This table covers effective electron mass and minimum direct gap for 19 crystals that contain oxygen. The numbers come from calculations. They were run in VASP with PBE. Before these calculations, the structures were relaxed. The method for that step was PBEsol.

```
crystal             electron mass (mₑ)  minimum direct gap (eV)
Li2AlGaO4 (C2/m)                   0.5                    5.073
La2ReO5 (P4/n)                     1.1                    0.847
ZnCdSiO4 (Imma)                    0.3                    1.705
BaSrZr2O6 (I-42m)                  0.7                    3.600
ZrHf3O8 (Pmm2)                     0.9                    4.548
Si3GeO8 (C2/m)                     0.4                    3.761
Hf2GeO6 (Immm)                     0.5                    1.181
Li2HgGeO4 (C222_1)                 0.4                    1.620
AlGaIn2O6 (R3)                     0.2                    2.397
NbGe2SbO6 (Amm2)                   0.5                    1.802
ZrHf3O8 (C222)                     0.6                    4.341
YOF (R-3m)                         1.3                    5.064
ZrO2 (P4_2/nmc)                    0.8                    4.171
Mg6SnO7 (R-3m)                     0.8                    1.009
ZrHfGe2O8 (I-4)                    0.9                    4.222
PbZrO3 (Pnma)                      0.4                    2.699
Na2TiO3 (C2/c)                     2.7                    3.425
Rh2O3 (R-3c)                       2.7                    0.870
Ca2In2O5 (C2/c)                    0.2                    1.141
```

The top value of the minimum direct gap belongs to Li2AlGaO4: 5.073 eV. The bottom value belongs to La2ReO5: 0.847 eV. Compare the effective electron mass with the minimum direct gap. No clear pattern appears. 6 of the crystals contain zirconium. Their mean minimum direct gap is 3.930 eV. For the others it is 2.300 eV.